The values of maximum shift of a host atom, gap between filled and empty levels and outward shift of the neighbours shown here for 17 point defects in crystals that contain selenium come from GFN1-xTB calculations carried out in tblite 0.8.0.

```
crystal     crystal structure                                                                  defect  max. shift of a host atom (Å)  gap between filled and empty levels (eV)  mean outward shift of neighbours (Å)
W2SeS3                 Pmn2_1                                      S-on-Se antisite, cell of 24 atoms                            0.0                                     1.638                                   0.0
W3MoSe2S6                  Cm                        S-on-Se antisite (next to 3 W), cell of 36 atoms                            0.0                                     1.463                                   0.0
W3MoSe5S3                P3m1                        S-on-Se antisite (site 2 of 5), cell of 36 atoms                            0.0                                     1.040                                   0.0
WMo3Se8                 P-6m2                        W-on-Mo antisite (site 1 of 2), cell of 36 atoms                            0.0                                     0.961                                   0.0
PtSeS                       –                               Pt-on-S antisite, sheet, cell of 36 atoms                            0.1                                     1.175                                   0.0
W4SeS7                   P3m1                               S vacancy (site 1 of 7), cell of 47 atoms                            0.1                                     0.238                                  -0.1
W2MoSe2S4                  Cm                               S vacancy (site 1 of 4), cell of 26 atoms                            0.1                                     0.889                                  -0.1
W2MoSeS5                    –         S-on-W antisite (next to 5 S and 1 Se), sheet, cell of 27 atoms                            0.2                                     0.525                                   0.0
WSe2                 P6_3/mmc   W vacancy, −4.5% biaxial strain in the (0001) plane, cell of 23 atoms                            0.2                                     0.000                                  -0.2
WMo3Se5S3                P3m1                               S vacancy (site 1 of 3), cell of 35 atoms                            0.2                                     0.679                                  -0.2
MoSeS                  P6_3mc  Se vacancy, +1.5% biaxial strain in the (0001) plane, cell of 23 atoms                            0.2                                     0.476                                  -0.1
W2Mo2TeSe7                 Pm                              Se vacancy (site 7 of 7), cell of 23 atoms                            0.2                                     0.244                                  -0.2
Mo4TeSe7                 P3m1                              Se vacancy (site 3 of 7), cell of 35 atoms                            0.3                                     0.408                                  -0.2
ZrSe2                  P2_1/c                              Se vacancy (4-fold site), cell of 23 atoms                            0.4                                     0.000                                   0.1
TiSe2                       –                                     Se vacancy, sheet, cell of 35 atoms                            0.4                                     0.000                                   0.4
W4Se3S5                    Pm                               W vacancy (site 2 of 4), cell of 23 atoms                            0.5                                     0.045                                   0.0
PtSe2                       –                                     Pt vacancy, sheet, cell of 35 atoms                            0.8                                     0.569                                  -0.2
```

A larger maximum shift of a host atom tends to go with a smaller gap between filled and empty levels, although not in every case. One exception is the Pt vacancy in PtSe2 against the W vacancy in WSe2: the Pt vacancy in PtSe2 has the larger maximum shift of a host atom (0.8 Å against 0.2 Å), yet its gap between filled and empty levels is larger, at 0.569 eV compared with 0.000 eV. Of the crystals in the table, 10 contain sulfur. Their mean gap between filled and empty levels is 0.817 eV, while that of the others is 0.312 eV.